**Formation energy, minimum direct gap, elastic constant C13 and minimum optical phonon frequency calculated for crystals that contain scandium**

Calculations with r2SCAN+D3(BJ)-ATM in the unnamed plane-wave code give the formation energy, minimum direct gap, elastic constant C13 and minimum optical phonon frequency of the 6 crystals that contain scandium listed in the table below.

```
crystal    structure  formation energy (eV/atom)  minimum direct gap (eV)  C13 (GPa)  min. optical phonon at Γ (cm⁻¹)
LaSc2BiO6         R3                     -3.2155                     3.41      71.13                               84
LaLuSc2O6         R3                     -3.8449                     4.91      93.90                              111
ScInN2          P3m1                     -1.0338                     1.82     111.31                              127
ScInO3           R3c                     -2.8485                     3.55     124.05                              147
Sc4InN5         I4/m                     -1.7795                     1.83     124.58                              173
ScAlO3           R3c                     -3.5756                     5.40     100.76                              243
```

The highest elastic constant C13 in the table belongs to Sc4InN5 (124.58 GPa), the lowest to LaSc2BiO6 (71.13 GPa). As a broad tendency, the crystals with the higher formation energy are also those with the higher elastic constant C13, but the tendency admits exceptions. LaSc2BiO6 is an exception: its formation energy is higher than that of LaLuSc2O6 (-3.2155 eV/atom against -3.8449 eV/atom), yet its elastic constant C13 is lower, 71.13 GPa against 93.90 GPa. The 3 crystals that contain indium have a mean elastic constant C13 of 119.98 GPa, the others one of 88.60 GPa.